**Effective hole mass and minimum direct gap for crystals of four elements**

The table below lists the effective hole mass and minimum direct gap of 14 crystals of four elements, calculated with PBEsol in ABINIT.

```
crystal            hole mass (mₑ)  minimum direct gap (eV)
GaIn2BiO6 (R3)                1.9                     2.39
AlGa2In3N6 (P3m1)             0.3                     0.47
TiSiPb2O6 (Fm-3m)             0.4                     1.84
ZnCd3SeS3 (P3m1)              0.3                     0.66
Ca4SbPO (I4mm)                0.3                     1.23
BaTi2PbO6 (Amm2)              0.7                     1.80
MgZn2TeS2 (P3m1)              0.3                     0.43
Sc3Zn2GaO8 (R-3m)             1.4                     3.03
RbKIBr (P4/mmm)               1.1                     4.00
TaPb2PO6 (Amm2)               0.9                     1.71
ScGaB2N4 (P-42m)              1.2                     2.48
Sr2TaBiO6 (Pmm2)              1.2                     2.11
Al2GaInS6 (P-3m1)             0.3                     0.99
CaMg2BiP (P3m1)               0.2                     0.63
```

On the whole, the minimum direct gap follows the effective hole mass, with a larger effective hole mass usually accompanied by a larger minimum direct gap. One case against the tendency: GaIn2BiO6, with a larger effective hole mass than RbKIBr (1.9 mₑ against 1.1 mₑ), has a minimum direct gap of 2.39 eV, which is smaller than the 4.00 eV of RbKIBr. At 4.00 eV, the minimum direct gap of RbKIBr is the largest in the table, while MgZn2TeS2 has the smallest, 0.43 eV.